### Calculated density and volume per atom for crystals of space group C2/c

In this experiment 8 crystals of space group C2/c were calculated with SevenNet-0 in SevenNet, and their density and volume per atom are set out below. The mean atomic mass is not a calculated result. It follows directly from the chemical formula.

<table>
<tr><th>crystal</th><th>density (g/cm³)</th><th>volume per atom (Å³)</th><th>mean atomic mass (u)</th></tr>
<tr><td>K3Bi2</td><td>4.235</td><td>41.974</td><td>107</td></tr>
<tr><td>Hf2N2O</td><td>10.526</td><td>12.652</td><td>80</td></tr>
<tr><td>Ta2O5</td><td>8.432</td><td>12.431</td><td>63</td></tr>
<tr><td>LiAuO2</td><td>7.153</td><td>13.692</td><td>59</td></tr>
<tr><td>Nb2O5</td><td>4.953</td><td>12.731</td><td>38</td></tr>
<tr><td>V2O5</td><td>4.020</td><td>10.733</td><td>26</td></tr>
<tr><td>Al2Si2O7</td><td>3.084</td><td>10.874</td><td>20</td></tr>
<tr><td>Li2CO3</td><td>1.982</td><td>10.320</td><td>12</td></tr>
</table>

The largest volume per atom belongs to K3Bi2 (41.974 Å³) and the smallest to Li2CO3 (10.320 Å³). On the whole, the volume per atom is larger where the mean atomic mass is higher. The tendency fails for Hf2N2O relative to LiAuO2: the mean atomic mass is higher for Hf2N2O (80 u, as against 59 u), whereas the volume per atom is smaller (12.652 Å³, as against 13.692 Å³). No monotonic trend in the volume per atom emerges down the group: V2O5 10.733 Å³, Nb2O5 12.731 Å³, Ta2O5 12.431 Å³.